**Calculated volume per atom and density of crystals of space group Pmc2_1 that contain oxygen**

Listed below are 9 crystals of space group Pmc2_1 that contain oxygen together with their volume per atom and density, as calculated with SevenNet-0 in SevenNet 0.13.0. The mean atomic mass is not a result of the calculations. It follows directly from the chemical formula.

```
crystal     volume per atom (Å³)  density (g/cm³)  mean atomic mass (u)
TaGaO4                    12.527              7.0                  52.4
MgCdSn2O6                 12.089              6.5                  47.0
MgZnSn2O6                 11.453              6.1                  42.3
ZnCdO2                    14.557              6.0                  52.4
MnFeH2O4                   8.851              4.1                  22.1
MgZnO2                    12.340              4.1                  30.4
Mg3CoSi2O8                10.764              3.5                  22.6
Mg3FeSi2O8                10.894              3.4                  22.4
ZrTiO4                    19.139              2.9                  33.8
```

- In this set, no crystal exceeds TaGaO4 in density (7.0 g/cm³), and none falls below ZrTiO4 (2.9 g/cm³).
- The mean atomic mass and the density broadly go together: where the mean atomic mass is higher, the density is usually higher as well.
- The tendency breaks down for ZrTiO4 and MnFeH2O4: ZrTiO4 has the higher mean atomic mass of the two (33.8 u against 22.1 u), yet its density (2.9 g/cm³) is lower than that of MnFeH2O4 (4.1 g/cm³).
- The atoms of ZrTiO4 are heavier than those of MnFeH2O4, yet ZrTiO4 is the less dense crystal. This is because each atom of ZrTiO4 occupies 19.139 Å³, while in MnFeH2O4 it occupies 8.851 Å³.

A word of caution is in order. Such calculations do not establish that all of these crystals can be made, and some exist only on paper.